For 15 films with (11-20) faces, we calculated minimum direct gap, surface energy and ionisation energy with r2SCAN, using GPAW. The results are given in the following table.

| crystal | crystal structure | film | minimum direct gap (eV) | surface energy (J/m²) | ionisation energy (eV) |
|---|---|---|---|---|---|
| YAlO3(11-20) | R-3c | 5.3 Å | 4.65 | 1.393 | 6.6 |
| MgZnSeS(11-20) | R3m | 8.0 Å | 3.11 | 0.544 | 6.3 |
| InAgSe2(11-20) | P3m1 | 4.3 Å | 2.31 | 0.194 | 6.0 |
| MgCdTe2(11-20) | R3m | 11.4 Å | 2.26 | 0.333 | 5.8 |
| HgCdTe2(11-20) | P3m1 | 4.6 Å | 2.24 | 0.165 | 5.6 |
| AlInAsP(11-20) | P3m1 | 6.2 Å | 1.69 | 0.744 | 5.7 |
| Pb2TeS(11-20) | R-3m | 8.7 Å | 1.53 | 0.258 | 4.8 |
| AlGaSbAs(11-20) | R3m | 8.3 Å | 1.42 | 0.637 | 5.2 |
| InAs(11-20) | wurtzite | 8.6 Å | 1.40 | 0.503 | 5.3 |
| MgPbSeS(11-20) | P-6m2 | 9.9 Å | 1.38 | 0.446 | 5.3 |
| Tl3AsSe3(11-20) | R3m | 14.7 Å | 1.30 | 0.239 | 4.8 |
| K2PtC2(11-20) | P-3m1 | 5.1 Å | 1.14 | 0.322 | 1.3 |
| Sn2TeSe(11-20) | R-3m | 8.7 Å | 0.93 | 0.190 | 4.7 |
| GaInSb2(11-20) | R3m | 6.8 Å | 0.69 | 0.500 | 4.8 |
| Sr2Au2AsP(11-20) | P-6m2 | 11.0 Å | 0.22 | 0.840 | 3.8 |

- There is a general tendency for the ionisation energy to be higher in crystals whose minimum direct gap is larger.
- An exception is found in Pb2TeS(11-20) and MgPbSeS(11-20). The minimum direct gap is 1.53 eV for Pb2TeS(11-20) and 1.38 eV for MgPbSeS(11-20), so Pb2TeS(11-20) has the larger minimum direct gap, while its ionisation energy, 4.8 eV, is lower than that of MgPbSeS(11-20), 5.3 eV.
- The same kind of deviation is seen between K2PtC2(11-20) and GaInSb2(11-20). The minimum direct gap of K2PtC2(11-20) is larger than that of GaInSb2(11-20) (1.14 eV and 0.69 eV), and yet the ionisation energy of K2PtC2(11-20) is lower, at 1.3 eV against 4.8 eV.
- The ionisation energy ranges from 1.3 eV for K2PtC2(11-20) to 6.6 eV for YAlO3(11-20).